This table holds calculated Debye temperature and elastic constant C33 for 18 crystals that contain chromium. The method was PBEsol, and the program VASP 6.6.1. The column for mean atomic mass is obtained from the formula of each crystal and not from the calculations.

\begin{tabular}{lrrr}
\hline
crystal & elastic Debye temperature (K) & C33 (GPa) & mean atomic mass (u) \\
\hline
SrCrO4 (I4\_1/amd) & 323.3 & 177.8 & 33.9 \\
SrCrO2 (P4/mmm) & 492.8 & 133.3 & 42.9 \\
CrIr (P4/mmm) & 496.0 & 519.3 & 122.1 \\
V2CrFe (P4/mmm) & 529.5 & 463.1 & 52.4 \\
Cr2Ga (I4/mmm) & 529.7 & 302.6 & 57.9 \\
Cr4AlGa (P4/nmm) & 565.5 & 302.1 & 50.8 \\
MnCr3AlGa (P4mm) & 589.3 & 297.3 & 51.3 \\
NbCrC (P3m1) & 602.2 & 434.0 & 52.3 \\
HfCrC2 (P4/mmm) & 611.6 & 512.7 & 63.6 \\
TiCr2WC2 (P4mm) & 640.1 & 527.9 & 60.0 \\
TiCrN (P3m1) & 715.5 & 453.2 & 38.0 \\
CrSi2 (P6\_422) & 825.1 & 439.1 & 36.1 \\
CrMoC2 (P-3m1) & 879.2 & 804.3 & 43.0 \\
CrMoCN (P-6m2) & 897.1 & 873.1 & 43.5 \\
Cr3B2 (P4/mbm) & 904.8 & 547.3 & 35.5 \\
TiCrC2 (R-3m) & 961.6 & 574.2 & 31.0 \\
CrB (I4\_1/amd) & 1008.4 & 671.0 & 31.4 \\
CrC (WC type) & 1039.3 & 856.3 & 32.0 \\
\hline
\end{tabular}

A higher elastic constant C33 mostly goes together with a higher Debye temperature in this table. Against the tendency, CrIr shows a higher elastic constant C33 than NbCrC (519.3 GPa against 434.0 GPa) together with a lower Debye temperature (496.0 K against 602.2 K). The highest elastic constant C33 in the table is that of CrMoCN, at 873.1 GPa, and the lowest is that of SrCrO2, at 133.3 GPa.